# Formation energy, volume per atom, band gap on the k-point mesh and maximum atomic spin moment of crystals that contain cobalt

This table gives calculated formation energy, volume per atom, band gap on the k-point mesh and maximum atomic spin moment for 10 crystals that contain cobalt. The calculations used PBE+U and were run in VASP. A gap below 0.1 eV counts as zero.

```
crystal	structure	formation energy (eV/atom)	volume per atom (Å³)	gap on the k-point mesh (eV)	max. spin moment of an atom (μB)
EuCo9Au4	I4/mcm	0.073	15.06	0.00	6.74
GdCo10Mo2	Immm	-0.021	12.82	0.00	7.01
CoAg3O3	P4_2/mnm	-0.560	14.69	0.00	1.89
CoAg2GeO4	Pc	-1.233	14.32	0.22	2.69
VCoTeO6	P4_2nm	-1.823	10.98	1.24	2.71
Cs2K2Co2O5	P2_1/c	-1.486	21.20	1.48	2.84
CaTi4Co3O12	Im-3	-2.828	10.54	1.49	2.70
K2Co6O7	Pnnm	-1.334	13.47	1.50	2.63
Co3Sb4O6F6	I-43m	-2.028	14.99	2.35	2.77
Li2GaCoF7	Imma	-2.815	12.06	3.32	2.79
```

- Of all entries, EuCo9Au4 has the highest formation energy (0.073 eV/atom) and CaTi4Co3O12 the lowest formation energy (-2.828 eV/atom).
- Where the band gap on the k-point mesh is larger, the formation energy is usually lower.
- K2Co6O7 and VCoTeO6 go against this. K2Co6O7 has the larger band gap on the k-point mesh (1.50 eV against 1.24 eV), yet its formation energy is higher (-1.334 eV/atom against -1.823 eV/atom).

Whether every one of these crystals can actually be made is beyond what these calculations show. Some exist only on paper.